**Band gap and volume per atom of crystals of three elements**

The numbers in this table are calculated, not measured: band gap and volume per atom for 16 crystals of three elements, from revPBE+D3(BJ) runs in Quantum ESPRESSO. The mean atomic mass is not a calculated result. It follows directly from the formula.

```
crystal,mean atomic mass (u),band gap (eV),volume per atom (Å³)
Mg2CdAg (Heusler),67,0.000,18.18
AlInP2 (P-4m2),51,1.656,22.28
LaAlGe (I4_1md),80,0.000,22.52
Ga4PN3 (P-43m),44,0.000,13.46
K3Ca2Cl7 (I4/mmm),37,5.127,31.20
B4PN3 (P-43m),15,1.762,7.14
CdPbI4 (P3m1),138,1.907,37.66
GaInP2 (P3m1),62,0.802,22.42
LiAlBr4 (P-4m2),59,0.794,24.06
Ga3InN4 (P3m1),48,0.759,12.43
LiAlCl4 (P-4m2),29,1.902,19.45
Ga3AsN4 (P3m1),43,0.147,12.46
Hg2SeS (P3m1),128,0.000,27.41
Al3GaP4 (P-43m),34,1.653,19.81
Hg2TeSe (P-4m2),152,0.000,31.92
GaInAs2 (P3m1),84,0.000,25.38
```

CdPbI4 comes out with the largest volume per atom, 37.66 Å³. The smallest volume per atom belongs to B4PN3, at 7.14 Å³. In most cases the crystal with the higher mean atomic mass also has the larger volume per atom. Mg2CdAg and K3Ca2Cl7 don't fit this. The mean atomic mass of Mg2CdAg is higher (67 u vs. 37 u), but its volume per atom of 18.18 Å³ is smaller than the 31.20 Å³ of K3Ca2Cl7.